Calculated density of states near the Fermi level and distance to the site's neighbours of point defects in crystals that contain molybdenum

The density of states near the Fermi level and distance to the site's neighbours reported here for 9 point defects in crystals that contain molybdenum are calculated values. They were obtained with the unnamed plane-wave code, using r2SCAN+rVV10.

| crystal | crystal structure | defect | DOS within 0.4 eV of the Fermi level (states/eV per atom) | mean distance to neighbours (Å) |
|---|---|---|---|---|
| TaMo3Se8 | – | Bi-doped, sheet, cell of 36 atoms | 0.33 | 2.7930 |
| Al5Mo | R-3c | Ga-doped, cell of 48 atoms | 0.24 | 2.7829 |
| RuMo | WC type | Nb-doped, cell of 36 atoms | 0.90 | 2.7622 |
| MoP | WC type | Pb-doped, cell of 36 atoms | 0.41 | 2.6516 |
| ReMo3S8 | Pmm2 | 6.25% Br | 0.34 | 2.6387 |
| VReMo2Te8 | Pmm2 | 6.25% Br | 0.32 | 2.6242 |
| TaMoS4 | P-6m2 | 25% Sb | 0.19 | 2.5928 |
| Mo5Si3 | I4/mcm | 5% V | 0.60 | 2.4886 |
| NbMoN2 | P-6m2 | Mn-doped, cell of 36 atoms | 0.36 | 2.2367 |

The density of states near the Fermi level ranges from 0.19 states/eV per atom for TaMoS4 with 25% Sb to 0.90 states/eV per atom for Nb-doped RuMo. No clear relation between the distance to the site's neighbours and the density of states near the Fermi level is apparent in this table. Ga-doped Al5Mo and Nb-doped RuMo have nearly the same distance to the site's neighbours (2.7829 Å and 2.7622 Å), but their densities of states near the Fermi level differ clearly (0.24 states/eV per atom and 0.90 states/eV per atom).